We ran r2SCAN calculations in VASP on 9 point defects in crystals that contain aluminium, and the table shows the resulting maximum shift of a host atom, maximum atomic spin moment and gap between filled and empty levels.

| crystal | crystal structure | defect | max. shift of a host atom (Å) | max. spin moment of an atom (μB) | gap between filled and empty levels (eV) |
|---|---|---|---|---|---|
| AlInAsP | Pm | P vacancy (site 1 of 3), cell of 23 atoms | 0.776 | 0.1 | 0.00 |
| AlIn2N3 | P3m1 | Al vacancy (site 2 of 2), cell of 35 atoms | 0.610 | 0.6 | 0.00 |
| AlAs | zinc blende | As interstitial, cell of 33 atoms | 1.220 | 0.1 | 0.00 |
| Al2SnPbO6 | R3 | Al vacancy (site 2 of 2), cell of 39 atoms | 0.547 | 0.1 | 0.00 |
| AlGaAsP | P3m1 | As interstitial, cell of 37 atoms | 1.124 | 0.2 | 0.04 |
| Al2GaInN4 | P-42m | Ga vacancy, cell of 31 atoms | 0.279 | 0.5 | 0.17 |
| AlF3 | ReO3 type | Al vacancy, cell of 31 atoms | 0.002 | 0.4 | 0.21 |
| AlGaIn2O6 | Cm | In vacancy (4-fold site), cell of 29 atoms | 0.384 | 0.7 | 0.61 |
| AlN | wurtzite | H interstitial, cell of 37 atoms | 0.036 | 0.3 | 0.84 |

As a rule of thumb for this table, a larger maximum shift of a host atom goes along with a smaller gap between filled and empty levels, though not in every case. One exception to this is the As interstitial in AlGaAsP, which has a larger maximum shift of a host atom than the Al vacancy in Al2SnPbO6 (1.124 Å against 0.547 Å), yet its gap between filled and empty levels of 0.04 eV is larger than the 0.00 eV of the Al vacancy in Al2SnPbO6. Taken as a group, the 3 crystals that contain arsenic have a mean gap between filled and empty levels of 0.01 eV, the others one of 0.30 eV.